The table below lists the electron affinity, band gap and ionisation energy of 16 films with (11-20) faces, calculated with PBEsol in VASP. The crystal structures used here had been relaxed beforehand with PBE.

```
crystal,crystal structure,film,electron affinity (eV),band gap (eV),ionisation energy (eV)
KYS2(11-20),R-3m,8.1 Å,2.256,2.478,4.73
SnC(11-20),wurtzite,"3.6 Å, H-capped",1.851,3.594,5.44
Al2PN(11-20),P3m1,15.7 Å,4.476,0.462,4.94
CdS(11-20),wurtzite,12.6 Å,4.536,1.544,6.08
SiGe(11-20),P-3m1,"9.9 Å, H-capped",3.513,1.041,4.55
Cd2TeSe(11-20),P3m1,11.3 Å,4.312,1.181,5.49
Al4C3(11-20),R-3m,6.7 Å,3.371,1.421,4.79
AlInP2(11-20),R3m,4.0 Å,3.748,2.017,5.76
CaTiTeO2(11-20),P3m1,5.5 Å,3.611,0.773,4.38
InAlSb2(11-20),P3m1,9.1 Å,3.933,0.997,4.93
AlN(11-20),wurtzite,11.0 Å,2.937,2.914,5.85
BN(11-20),wurtzite,7.7 Å,2.778,3.902,6.68
LiNbO3(11-20),R3c,5.2 Å,3.503,3.290,6.79
GaAlSb2(11-20),R3m,13.2 Å,4.072,0.616,4.69
ZnTe(11-20),wurtzite,10.9 Å,3.552,1.787,5.34
AlGa3Sb2As2(11-20),P3m1,10.5 Å,4.038,0.845,4.88
```

Sorting the table by electron affinity shows the band gap changing in the opposite direction in most cases, if not in all. Compare CdS(11-20) with CaTiTeO2(11-20). The former has the larger electron affinity, 4.536 eV against 3.611 eV, but its band gap is larger, 1.544 eV against 0.773 eV. The same pattern is broken again by AlInP2(11-20) and SiGe(11-20). Here AlInP2(11-20) shows the larger electron affinity (3.748 eV, while SiGe(11-20) has 3.513 eV), and still the band gap of AlInP2(11-20), 2.017 eV, is larger than the 1.041 eV of SiGe(11-20).